**Crystals of space group P3m1: Fermi velocity and mean nearest-neighbour distance**

We calculated the Fermi velocity and mean nearest-neighbour distance of 6 crystals of space group P3m1 with PBE, using VASP 6.6.1, and the results are listed below. The mean atomic mass in the table is not a calculated result. It follows directly from the formula.

```json
[
  {"crystal": "Hf2GeSn", "mean Fermi velocity (×10⁵ m/s)": 4.871, "mean nearest-neighbour distance (Å)": 2.874, "mean atomic mass (u)": 137.1},
  {"crystal": "InCu", "mean Fermi velocity (×10⁵ m/s)": 8.817, "mean nearest-neighbour distance (Å)": 2.642, "mean atomic mass (u)": 89.2},
  {"crystal": "TaVC", "mean Fermi velocity (×10⁵ m/s)": 2.576, "mean nearest-neighbour distance (Å)": 2.097, "mean atomic mass (u)": 81.3},
  {"crystal": "MnZnPI", "mean Fermi velocity (×10⁵ m/s)": 2.619, "mean nearest-neighbour distance (Å)": 2.559, "mean atomic mass (u)": 69.5},
  {"crystal": "MgSiAs2", "mean Fermi velocity (×10⁵ m/s)": 2.651, "mean nearest-neighbour distance (Å)": 2.406, "mean atomic mass (u)": 50.6},
  {"crystal": "Si2GeC", "mean Fermi velocity (×10⁵ m/s)": 4.919, "mean nearest-neighbour distance (Å)": 2.048, "mean atomic mass (u)": 35.2}
]
```

The largest mean nearest-neighbour distance in the table belongs to Hf2GeSn (2.874 Å). The smallest mean nearest-neighbour distance belongs to Si2GeC (2.048 Å). If you compare pairs of crystals, the one with the higher mean atomic mass mostly also has the larger mean nearest-neighbour distance. Not every pair follows this. For TaVC the mean atomic mass is 81.3 u and the mean nearest-neighbour distance is 2.097 Å. For MnZnPI they are 69.5 u and 2.559 Å. So the higher mean atomic mass here comes with the smaller mean nearest-neighbour distance.